### Results for crystals that contain cobalt: quasiparticle mass enhancement and maximum lasting d-shell moment

Listed below are the quasiparticle mass enhancement and maximum lasting d-shell moment of 13 crystals that contain cobalt. The numbers come from calculations with PBEsol+DMFT as the method and w2dynamics as the code. All calculations start from structures that were relaxed earlier with r2SCAN. DMFT describes the paramagnet at 600 K. The mean atomic mass in the table is not a calculated result but follows directly from the formula.

```
crystal	structure	mass enhancement	mean atomic mass (u)	max. lasting moment of a d shell (μB)
CoPtH6	R-3	2.094	32.51	0.5
TaCo2Si2	I4/mmm	1.216	71.00	0.1
Al2CoCu	Cmme	1.218	44.11	0.0
CoSi	Pnma	1.434	43.51	0.2
FeCo8Ni3	P-31m	2.287	58.62	1.7
CoCu	CsCl type	3.441	61.24	1.2
Al7Co4NiPt2	Pm	1.607	62.39	0.4
CoPtSi	half-Heusler	1.364	94.03	0.2
Co2ReGe	Heusler	1.473	94.18	0.5
NbCo2	cubic Laves	1.396	70.26	0.2
CoSi	CsCl type	1.453	43.51	0.3
VCo	CsCl type	2.251	54.94	0.8
Co3PtSi4	R3	1.222	60.53	0.1
```

As a rule, where the maximum lasting d-shell moment is larger, the quasiparticle mass enhancement is larger too. Compare TaCo2Si2 with Al2CoCu: although TaCo2Si2 has the larger maximum lasting d-shell moment, 0.1 μB as opposed to 0.0 μB, its quasiparticle mass enhancement (1.216) is smaller than that of Al2CoCu (1.218). The quasiparticle mass enhancement spans from 1.216 for TaCo2Si2 to 3.441 for CoCu.